## Maximum atomic spin moment, gap between filled and empty levels and substitution energy, calculated for titanium-doped crystals

Calculated values of maximum atomic spin moment, gap between filled and empty levels and substitution energy are given for 6 titanium-doped crystals. The calculations used r2SCAN+D3(BJ) in the unnamed code.

```json
[
  {"crystal": "InBi3Se6", "crystal structure": "Cm", "defect": "Ti-doped, cell of 30 atoms", "max. spin moment of an atom (μB)": 0.90, "gap between filled and empty levels (eV)": 0.33, "substitution energy (eV)": -1.79},
  {"crystal": "Sb2TeSe2", "crystal structure": "R3m", "defect": "Ti-doped, cell of 35 atoms", "max. spin moment of an atom (μB)": 0.89, "gap between filled and empty levels (eV)": 0.15, "substitution energy (eV)": -1.90},
  {"crystal": "Bi3SbTe3Se3", "crystal structure": "Cm", "defect": "Ti-doped, cell of 30 atoms", "max. spin moment of an atom (μB)": 0.84, "gap between filled and empty levels (eV)": 0.35, "substitution energy (eV)": -1.44},
  {"crystal": "In2Si2O7", "crystal structure": "C2/m", "defect": "Ti-doped, cell of 44 atoms", "max. spin moment of an atom (μB)": 0.76, "gap between filled and empty levels (eV)": 0.45, "substitution energy (eV)": -2.82},
  {"crystal": "Mg3Nb6O11", "crystal structure": "P-3m1", "defect": "Ti-doped, cell of 40 atoms", "max. spin moment of an atom (μB)": 0.22, "gap between filled and empty levels (eV)": 0.00, "substitution energy (eV)": -0.70},
  {"crystal": "Ba2LaTaO6", "crystal structure": "R-3", "defect": "Ti-doped, cell of 40 atoms", "max. spin moment of an atom (μB)": 0.14, "gap between filled and empty levels (eV)": 0.00, "substitution energy (eV)": 2.71}
]
```

The highest substitution energy belongs to Ti-doped Ba2LaTaO6 and the lowest substitution energy to Ti-doped In2Si2O7. As a tendency, a higher substitution energy goes with a smaller gap between filled and empty levels. Compare Ti-doped Bi3SbTe3Se3 with Ti-doped Sb2TeSe2: the substitution energy is -1.44 eV against -1.90 eV, so higher for Ti-doped Bi3SbTe3Se3, while the gap between filled and empty levels of Ti-doped Bi3SbTe3Se3 is larger, 0.35 eV against 0.15 eV.